Mean nearest-neighbour distance, minimum optical phonon frequency and elastic constant C12 of crystals of space group R-3

Calculations with SevenNet-0 in SevenNet 0.13.0 gave the mean nearest-neighbour distance, minimum optical phonon frequency and elastic constant C12 of 8 crystals of space group R-3, which are collected in the table. Unlike the other columns, the mean atomic mass was not calculated but derived from the formula.

| crystal | mean nearest-neighbour distance (Å) | mean atomic mass (u) | min. optical phonon at Γ (cm⁻¹) | C12 (GPa) |
|---|---|---|---|---|
| La3Au4 | 3.07 | 172.09 | 35 | 60.0 |
| AlInSe3 | 2.58 | 75.74 | 35 | 67.8 |
| AlInS3 | 2.45 | 47.60 | 44 | 71.2 |
| CuBiC2O6 | 1.50 | 39.25 | 70 | 107.3 |
| La2SnPbO6 | 2.21 | 69.97 | 74 | 94.8 |
| La2HfPbO6 | 2.20 | 75.95 | 74 | 100.1 |
| SnPbB2O6 | 1.58 | 44.35 | 76 | 80.0 |
| AlInO3 | 1.95 | 37.96 | 130 | 138.3 |

The elastic constant C12 ranges from 60.0 GPa for La3Au4 to 138.3 GPa for AlInO3. In general, the elastic constant C12 is lower where the mean nearest-neighbour distance is larger. La2HfPbO6 and SnPbB2O6 do not follow the tendency. The mean nearest-neighbour distance is 2.20 Å for La2HfPbO6 and 1.58 Å for SnPbB2O6, so larger for La2HfPbO6, while the elastic constant C12 of La2HfPbO6 (100.1 GPa) is higher than that of SnPbB2O6 (80.0 GPa). Along AlInO3 138.3 GPa, AlInS3 71.2 GPa, AlInSe3 67.8 GPa, where a single element moves down its group, the elastic constant C12 decreases from each member to the next. Averaged over the 5 crystals that contain oxygen, the elastic constant C12 is 104.1 GPa, against 66.3 GPa for the remaining crystals.